All values in the table were calculated with SCAN in VASP and give the band gap, electron affinity and ionisation energy of 15 films that contain magnesium. The structures had been relaxed with PBE before these calculations.

\begin{tabular}{lrrrrr}
\hline
crystal & crystal structure & film & band gap (eV) & electron affinity (eV) & ionisation energy (eV) \\
\hline
MgAlGaO4(11-20) & R3m & 6.3 Å & 2.95 & 3.507 & 6.46 \\
MgZnSeS(11-20) & P3m1 & 8.1 Å & 3.06 & 3.338 & 6.40 \\
MgCdSeS(11-20) & P3m1 & 8.4 Å & 2.53 & 3.818 & 6.34 \\
MgGeP2(110) & I-42d & 8.2 Å & 1.19 & 4.451 & 5.65 \\
MgCdSe2(11-20) & P3m1 & 8.6 Å & 2.44 & 3.933 & 6.38 \\
CaMgH4(100) & P2\_1/m & 5.8 Å & 3.19 & 2.811 & 6.00 \\
Mg2Si(110) & – & 11 Å, Mg at the surface & 0.52 & 3.574 & 4.09 \\
Mg2SeS(11-20) & P3m1 & 10.3 Å & 3.51 & 3.028 & 6.54 \\
Mg2PBr(11-20) & R3m & 8.5 Å & 1.56 & 3.864 & 5.43 \\
MgSiN2(110) & I-42d & 9.8 Å & 2.99 & 2.547 & 5.54 \\
Mg2ZnCdO4(11-20) & P3m1 & 5.1 Å & 1.96 & 3.837 & 5.79 \\
MgO(001) & rock salt & 17.0 Å & 4.22 & 1.290 & 5.51 \\
Mg6Te2SeS3(10-10) & P31m & 19.2 Å & 2.91 & 3.285 & 6.19 \\
Mg3Bi2(11-20) & P-3m1 & 4.7 Å & 1.06 & 3.633 & 4.70 \\
Mg4TeSe3(11-20) & R3m & 8.7 Å & 2.84 & 3.253 & 6.10 \\
\hline
\end{tabular}

As a tendency, a smaller band gap is found together with a larger electron affinity. MgCdSe2(11-20) runs against this tendency: its electron affinity is larger than that of Mg2Si(110) (3.933 eV vs. 3.574 eV), but its band gap is larger (2.44 eV vs. 0.52 eV).